# The density, band gap and mean nearest-neighbour distance of crystals that contain oxygen

The table below lists the calculated density, band gap and mean nearest-neighbour distance of 19 crystals that contain oxygen. All values were obtained with PBEsol in Quantum ESPRESSO.

| crystal | density (g/cm³) | band gap (eV) | mean nearest-neighbour distance (Å) |
|---|---|---|---|
| MnO (R-3m) | 5.66 | 0.88 | 2.185 |
| Sr2HfSnO6 (P4/mmm) | 6.96 | 2.72 | 2.201 |
| Ba2NaIO6 (Fm-3m) | 5.97 | 2.39 | 2.144 |
| Sr2TiRuO6 (I4/m) | 5.92 | 0.00 | 2.092 |
| Y2O3 (P4_2/mcm) | 4.81 | 0.54 | 2.225 |
| MgTiO3 (P4mm) | 3.26 | 2.86 | 1.876 |
| CO2 (Ima2) | 2.64 | 7.07 | 1.386 |
| ZnCdSnO3 (P3m1) | 6.34 | 0.00 | 2.099 |
| Al2CuO4 (spinel) | 4.56 | 0.00 | 1.919 |
| La4Zr3O12 (R-3) | 6.60 | 3.96 | 2.138 |
| CO2 (Fd-3m) | 2.32 | 3.99 | 1.368 |
| PbO (P4_2/mmc) | 9.41 | 0.00 | 2.385 |
| ZrSi3O8 (Pmmm) | 4.56 | 1.21 | 1.809 |
| ZnCu2O4 (I4_1/amd) | 5.63 | 0.41 | 1.851 |
| MoO2 (rutile) | 6.31 | 0.00 | 1.991 |
| V2Cd2O7 (C2/m) | 4.73 | 2.39 | 1.804 |
| Ga2Ge2O7 (C2/c) | 4.96 | 2.77 | 1.765 |
| RbLaGe2O6 (P4/mmm) | 6.82 | 0.19 | 2.061 |
| Sr2FeRuO6 (P4/mmm) | 6.16 | 0.00 | 2.078 |

Crystals with a higher density tend, on the whole, to have a larger mean nearest-neighbour distance as well. The tendency does not hold everywhere. For RbLaGe2O6, the density is 6.82 g/cm³, above the 4.81 g/cm³ of Y2O3, but the mean nearest-neighbour distance of RbLaGe2O6, 2.061 Å, is smaller than that of Y2O3, 2.225 Å. Of all the entries, PbO shows the largest mean nearest-neighbour distance and CO2 (Fd-3m) the smallest: 2.385 Å against 1.368 Å.